Calculated with LDA in Quantum ESPRESSO, the Fermi velocity and density of states near the Fermi level of 10 crystals of space group R3m are set out below. The structures used had previously been relaxed with PBEsol. The column of mean atomic mass follows directly from each formula rather than from the calculations.

| crystal | mean Fermi velocity (×10⁵ m/s) | DOS within 0.2 eV of the Fermi level (states/eV per atom) | mean atomic mass (u) |
|---|---|---|---|
| Ni2PdPt | 2.68 | 1.618 | 104.7 |
| Mn2NiCu | 2.46 | 1.224 | 58.0 |
| MgZnTeSe | 4.65 | 0.195 | 74.1 |
| CoHgO2 | 1.79 | 0.685 | 72.9 |
| TaSiC2 | 3.71 | 0.389 | 58.3 |
| HfSiCN | 6.52 | 0.254 | 58.1 |
| HfTiSiC | 4.79 | 0.393 | 66.6 |
| NiCuRu2 | 3.35 | 1.122 | 81.1 |
| Co2NiCu | 3.28 | 0.876 | 60.0 |
| FeNi2Pd | 2.63 | 1.222 | 69.9 |

On the whole, a higher Fermi velocity goes with a lower density of states near the Fermi level. The tendency does not hold for Ni2PdPt and CoHgO2. Here the crystal with the higher Fermi velocity, Ni2PdPt (2.68 ×10⁵ m/s against 1.79 ×10⁵ m/s), has the higher density of states near the Fermi level (1.618 states/eV per atom against 0.685 states/eV per atom). At 6.52 ×10⁵ m/s, the Fermi velocity of HfSiCN is the highest in the table. The Fermi velocity of CoHgO2, at 1.79 ×10⁵ m/s, is the lowest.